Elastic constant C13, elastic constant C33, elastic constant C12 and Poisson's ratio of selected crystals that contain cadmium

Here are elastic constant C13, elastic constant C33, elastic constant C12 and Poisson's ratio of 9 crystals that contain cadmium. Every number comes from a PBE+D3(BJ) calculation in SIESTA.

```
crystal	structure	C13 (GPa)	C33 (GPa)	C12 (GPa)	Poisson's ratio
CdZnS2	P3m1	48.9	125	55.62	0.349
ZnCdSe2	P3m1	42.7	103	47.30	0.366
ZnCdTe2	P3m1	32.5	85	38.76	0.351
CdSe	wurtzite	38.8	79	46.47	0.393
CdSe	P3_221	18.1	78	7.56	0.216
Cd2TeSe	P3m1	36.1	74	42.40	0.397
Cs2CdCl2F2	I4/mmm	21.3	70	5.92	0.349
Cs2CdF4	I4/mmm	24.2	67	19.72	0.338
Cs2CdCl4	I4/mmm	13.6	42	8.87	0.337
```

There is a positive tendency between Poisson's ratio and elastic constant C13. Where the Poisson's ratio is higher, the elastic constant C13 is mostly higher too. Cd2TeSe goes against this: its Poisson's ratio is higher than that of CdZnS2 (0.397 against 0.349), yet its elastic constant C13 is lower (36.1 GPa against 48.9 GPa).